Each of the 7 crystals with the zinc-blende structure that contain carbon in this table comes with its elastic constant C44, elastic constant C12 and band gap, as calculated with LDA in GPAW. LDA typically underestimates band gaps compared with measurements.

| crystal | C44 (GPa) | C12 (GPa) | band gap (eV) |
|---|---|---|---|
| TiC | 56.5 | 174 | 0.306 |
| TaC | 92.3 | 195 | 0.000 |
| SiC | 250.4 | 144 | 1.300 |
| SnC | 125.7 | 105 | 0.984 |
| GeC | 200.6 | 129 | 1.576 |
| ZrC | 52.4 | 147 | 0.365 |
| HfC | 54.3 | 171 | 0.192 |

Crystals with a larger band gap tend to have a lower elastic constant C12, though not in every case. Not every crystal fits. TiC has a band gap of 0.306 eV and HfC one of 0.192 eV, so the band gap of TiC is larger. Yet the elastic constant C12 of TiC is higher: 174 GPa against 171 GPa. Of all the crystals here, GeC has the largest band gap (1.576 eV) and TaC the smallest (0.000 eV).